### Sheets that contain selenium: calculated layer spacing and effective electron mass

We calculated the layer spacing and effective electron mass of 7 sheets that contain selenium with PBE+D3(BJ), using Quantum ESPRESSO 7.5, and collect the results in the table below.

| crystal | form | layer spacing (Å) | electron mass (mₑ) |
|---|---|---|---|
| Bi2Se3 | 2 layers | 9.53 | 0.103 |
| SnSeS | 3 layers | 5.93 | 0.361 |
| In2SeS | 3 layers | 8.22 | 0.169 |
| Bi2Te2Se | 2 layers | 9.93 | 0.081 |
| In2TeSe | 2 layers | 8.48 | 0.141 |
| Bi2TeSe2 | 3 layers | 9.67 | 0.090 |
| SnSe2 | 4 layers | 6.01 | 0.330 |

Ordered by layer spacing, the crystals appear in exactly the opposite sequence to their order by effective electron mass. Values of the layer spacing span the interval between 5.93 Å, found for SnSeS, and 9.93 Å, found for Bi2Te2Se.